Table of density of states near the Fermi level and Fermi velocity for crystals of space group R-3m

The table lists density of states near the Fermi level and Fermi velocity for 10 crystals of space group R-3m, calculated with SCAN in VASP. Structures were relaxed beforehand with PBEsol. The column of mean atomic mass was taken from the formulas, not computed.

| crystal | mean atomic mass (u) | DOS within 0.2 eV of the Fermi level (states/eV per atom) | mean Fermi velocity (×10⁵ m/s) |
|---|---|---|---|
| ZnCu | 64.46 | 0.3 | 12.02 |
| ZnSnTe2 | 109.82 | 0.3 | 8.14 |
| HgGeTe2 | 132.10 | 0.4 | 9.39 |
| Ga2TeSe | 86.50 | 0.4 | 9.96 |
| Nb2SiC | 56.48 | 0.6 | 5.15 |
| V2N | 38.63 | 0.7 | 3.25 |
| CoPt | 127.01 | 0.8 | 4.63 |
| FeCoPt2 | 126.23 | 0.8 | 4.11 |
| FeNi | 57.27 | 0.8 | 3.84 |
| PdPt3 | 172.91 | 1.6 | 3.96 |

The Fermi velocity ranges from 3.25 ×10⁵ m/s for V2N to 12.02 ×10⁵ m/s for ZnCu. Where the density of states near the Fermi level is higher, the Fermi velocity is usually lower. Compare Ga2TeSe with ZnSnTe2: density of states near the Fermi level 0.4 states/eV per atom and 0.3 states/eV per atom, Fermi velocity 9.96 ×10⁵ m/s and 8.14 ×10⁵ m/s. Here the higher density of states near the Fermi level comes with the higher Fermi velocity. The same holds for CoPt and V2N. With 0.8 states/eV per atom, CoPt has a higher density of states near the Fermi level than V2N at 0.7 states/eV per atom, but its Fermi velocity of 4.63 ×10⁵ m/s is higher than the value of 3.25 ×10⁵ m/s found for V2N.